Results for crystals that contain gallium: Poisson's ratio, mean nearest-neighbour distance and Debye temperature

Computed values of the Poisson's ratio, mean nearest-neighbour distance and Debye temperature are given for 10 crystals that contain gallium. We used PBEsol within Quantum ESPRESSO.

\begin{tabular}{lrrrr}
\hline
crystal & structure & Poisson's ratio & mean nearest-neighbour distance (Å) & elastic Debye temperature (K) \\
\hline
GaN & P4\_2/mnm & 0.2880 & 1.92 & 563 \\
CaGaSiH & P3m1 & 0.1957 & 2.07 & 464 \\
Ga3NiRu2 & P-3m1 & 0.3142 & 2.53 & 424 \\
GaBAs2 & R3m & 0.2168 & 2.17 & 438 \\
Al2GaAsN2 & I-4m2 & 0.3140 & 2.03 & 491 \\
YGaN2 & R-3m & 0.3848 & 2.25 & 395 \\
LiGaPb2O6 & P-31m & 0.3026 & 2.06 & 400 \\
GaAs & wurtzite & 0.2469 & 2.45 & 330 \\
TaGaPt & half-Heusler & 0.3272 & 2.60 & 299 \\
GaInO3 & R-3 & 0.3252 & 1.99 & 492 \\
\hline
\end{tabular}

Crystals with a larger mean nearest-neighbour distance tend to have a lower Debye temperature. The trend is not strict. Ga3NiRu2 and YGaN2 form an exception. Ga3NiRu2 leads in mean nearest-neighbour distance, with 2.53 Å against 2.25 Å. Its Debye temperature is higher nonetheless, with 424 K against 395 K. GaBAs2 and LiGaPb2O6 form one more exception. The larger mean nearest-neighbour distance belongs to GaBAs2 (2.17 Å, compared with 2.06 Å for LiGaPb2O6). The Debye temperature of GaBAs2, at 438 K, is higher than the 400 K found for LiGaPb2O6.